Films that contain lithium, calculated surface energy, band gap and mean nearest-neighbour distance

I calculated the surface energy, band gap and mean nearest-neighbour distance for 12 films that contain lithium with LDA, using VASP 6.6.1, and list the results below.

| crystal | crystal structure | film | surface energy (J/m²) | band gap (eV) | mean nearest-neighbour distance (Å) |
|---|---|---|---|---|---|
| SrLiSb(010) | Pnma | 9.5 Å | 0.77 | 1.0 | 2.8459 |
| Li2AgSn(110) | Heusler | 4.5 Å | 0.64 | 0.0 | 2.7610 |
| LiAg3(100) | I4/mmm | 5.9 Å | 1.15 | 0.0 | 2.7313 |
| Li5InTl(11-20) | R3m | 9.1 Å | 0.74 | 0.0 | 2.6986 |
| LiZnSb(11-20) | P6_3mc | 4.3 Å | 0.66 | 0.9 | 2.5824 |
| LiCu2Sn(10-10) | P6_3/mmc | 7.3 Å | 1.72 | 0.0 | 2.4301 |
| LiBeAs(001) | P4/nmm | 12.1 Å | 0.42 | 1.1 | 2.4115 |
| LiBSe2(11-20) | P3m1 | 7.0 Å | -0.04 | 1.3 | 2.0650 |
| Li2HfO3(100) | C2/m | 18.7 Å | 0.72 | 4.0 | 1.9657 |
| LiF(001) | rock salt | 17.6 Å | 0.49 | 7.2 | 1.9486 |
| Li2TaNbN4(010) | C2/m | 6.1 Å | 2.00 | 1.5 | 1.9485 |
| Li3AlGa2O6(100) | C2/m | 8.6 Å | 1.91 | 2.1 | 1.8932 |

I find the largest value of mean nearest-neighbour distance for SrLiSb(010), 2.8459 Å, and the smallest for Li3AlGa2O6(100), 1.8932 Å. Crystals with a larger mean nearest-neighbour distance mostly have a smaller band gap. SrLiSb(010) and LiCu2Sn(10-10) go against this: SrLiSb(010) has the larger mean nearest-neighbour distance of the two (2.8459 Å against 2.4301 Å), yet its band gap is larger (1.0 eV against 0.0 eV). Although the mean nearest-neighbour distance of Li2HfO3(100) (1.9657 Å) is close to that of LiF(001) (1.9486 Å), their values of band gap, 4.0 eV and 7.2 eV, are well separated.